## Crystals of space group P-3m1 compared by band gap and volume per atom

We report band gap and volume per atom of 10 crystals of space group P-3m1, all computed with r2SCAN+D4 using VASP 6.6.1.

```
crystal   band gap (eV)  volume per atom (Å³)
Mg3H4O5            4.82                  8.07
Cd3H4O5            1.43                 10.51
LuF3               8.39                 13.21
Pr2O3              0.27                 15.13
Lu2SO2             3.56                 15.38
Si2SeS3            1.34                 19.19
SrMg2As2           1.71                 24.77
Ga2TeSe            0.97                 27.70
BiSe               0.00                 30.15
Bi2Se              0.00                 31.16
```

Crystals with a larger band gap mostly have a smaller volume per atom. Counter to this, the volume per atom of SrMg2As2 (24.77 Å³) is larger than that of Pr2O3 (15.13 Å³), although SrMg2As2 has the larger band gap (1.71 eV against 0.27 eV). A further exception is Lu2SO2: its band gap is larger than that of Cd3H4O5 (3.56 eV vs. 1.43 eV), yet its volume per atom is larger (15.38 Å³ vs. 10.51 Å³). The 4 crystals that contain selenium have a mean band gap of 0.58 eV, against 3.36 eV for the rest.